Results for crystals of space group I-42d: transverse speed of sound, elastic constant C11 and volume per atom

The table below lists the transverse speed of sound, elastic constant C11 and volume per atom of 12 crystals of space group I-42d, all calculated with PBE in the unnamed plane-wave code.

```
crystal  transverse speed of sound (km/s)  C11 (GPa)  volume per atom (Å³)
ZnSiP2                                4.0     134.84                19.342
Si2PbN4                               3.6     278.84                12.056
ZnGeP2                                3.5     119.85                20.503
ZnSiAs2                               3.1     106.89                22.190
CdSnP2                                2.5      82.60                26.188
InCuSe2                               2.0      70.50                25.424
SiSe2                                 2.0      38.74                27.477
InAgS2                                1.8      64.70                25.249
InAgSe2                               1.6      55.95                28.950
AgInTe2                               1.5      47.59                35.054
SnSe2                                 1.2      17.96                34.597
HfSe2                                 1.0      13.44                35.706
```

Broadly, where the transverse speed of sound is higher, the elastic constant C11 is higher too. SiSe2 and InAgSe2 run against this pattern. SiSe2 has the higher transverse speed of sound (2.0 km/s vs. 1.6 km/s), and still its elastic constant C11, 38.74 GPa, is lower than the 55.95 GPa found for InAgSe2.

Looking at the transverse speed of sound, the largest value belongs to ZnSiP2 (4.0 km/s) and the smallest to HfSe2 (1.0 km/s). The mean transverse speed of sound is 3.5 km/s among the 3 entries that contain zinc and 1.9 km/s among those that do not.